Calculated band gap and effective electron mass of crystals of space group Imm2 that contain oxygen

Using GPAW 26.7.0 with r2SCAN, we computed band gap and effective electron mass for 15 crystals of space group Imm2 that contain oxygen. The values follow. The mean atomic mass is not a calculated result but follows from the formula.

```
crystal     band gap (eV)  mean atomic mass (u)  electron mass (mₑ)
MgSc2PbO6           0.992                 41.74                0.46
TiFePbBiO6          1.518                 61.59                1.47
Ti2SiSnO8           2.095                 30.88                1.67
MgSc2SnO6           2.186                 32.89                0.44
TiSi2GeO8           2.289                 25.39                1.50
HfTiSn2O8           2.506                 49.31                1.06
SiGe2SnO8           2.566                 35.00                0.28
Zr2SiGeO8           2.969                 34.26                0.54
Hf2SiGeO8           3.128                 48.81                0.45
Zr2SiSnO8           3.133                 38.10                0.58
MgSc2HfO6           3.602                 38.87                0.98
Si3Sn2O10           3.970                 32.11                0.84
LaYAl2O6            4.658                 37.78                0.76
NaLaHf2O6           4.675                 61.49                0.96
Si3Ge2O10           5.486                 25.97                0.67
```

Sorting by the band gap gives no clear trend in the effective electron mass.